# Volume per atom and density of crystals of space group I-4m2

Calculated values of volume per atom and density are reported here for 15 crystals of space group I-4m2. They were obtained with SevenNet at the SevenNet-0 level.

```
crystal      volume per atom (Å³)  density (g/cm³)
BaMnCoAs2                    20.6            6.480
ZrHfO4                       14.6            6.335
BaNbMnAs2                    22.9            6.308
InGeSbTe4                    32.0            6.074
Ce2SiSnO8                    14.3            5.385
ZnCdTeSe                     29.7            5.377
Sc2GeTe2Se2                  26.6            5.128
NbSbO4                       15.5            4.969
In3SbP2                      29.6            4.941
ZrTiSiSnO8                   11.9            4.814
Si4Ge5Pb                     24.1            4.702
Al2InAs2P                    24.3            3.978
AlIn2P3                      24.4            3.972
TiVO4                        11.6            3.888
Si5C                         16.1            2.612
```

Across the table, the density is highest for BaMnCoAs2 (6.480 g/cm³) and lowest for Si5C (2.612 g/cm³). Within this set, the volume per atom shows no systematic dependence on the density. Density follows directly from the mean atomic mass and the volume per atom: dividing the former (in u) by the latter (in Å³) and multiplying by 1.6605 yields g/cm³. Ce2SiSnO8 (5.385 g/cm³) and ZnCdTeSe (5.377 g/cm³) differ little in density. Their volumes per atom, 14.3 Å³ and 29.7 Å³, are however clearly distinct.

These results do not establish that every crystal considered can be produced, and a number of them remain purely hypothetical.